The table below lists the distance to the site's neighbours and change in volume per atom of 9 bismuth-doped crystals, calculated with PET-OMAD-S in UPET.

```
crystal,crystal structure,defect,mean distance to neighbours (Å),change in volume (%)
SnPbSe2,P1,"Bi-doped, cell of 24 atoms",2.9746,-0.126
Si,C2/m,"Bi-doped, cell of 32 atoms",2.6783,2.581
NiSb2,Pnnm,"Bi-doped, cell of 24 atoms",2.7092,0.844
GeSn4Te4Se,Cm,"Bi-doped, cell of 30 atoms",3.1358,0.218
Ag5Pb2O6,P-31m,"Bi-doped, cell of 26 atoms",2.3187,0.777
WN,P6_3mc,"Bi-doped, cell of 32 atoms",2.3906,3.698
InSb,zinc blende,"Bi-doped, cell of 32 atoms",2.8824,0.462
Hf4CoIr3Sb4,P-43m,"Bi-doped, cell of 24 atoms",2.9707,0.746
ZrSiC2,P3m1,"Bi-doped, cell of 36 atoms",2.2633,3.067
```

Of the crystals in the table, Bi-doped WN has the largest change in volume per atom (3.698 %) and Bi-doped SnPbSe2 the smallest (-0.126 %). The distance to the site's neighbours and the change in volume per atom tend to move in opposite directions: where the distance to the site's neighbours is larger, the change in volume per atom is mostly smaller.

The tendency does not hold for Bi-doped Si and Bi-doped Ag5Pb2O6. Although the distance to the site's neighbours of Bi-doped Si is larger (2.6783 Å, compared with 2.3187 Å), its change in volume per atom of 2.581 % is larger than the 0.777 % of Bi-doped Ag5Pb2O6. Bi-doped Si and Bi-doped NiSb2 have nearly the same distance to the site's neighbours (2.6783 Å and 2.7092 Å) but clearly different values of the change in volume per atom (2.581 % and 0.844 %).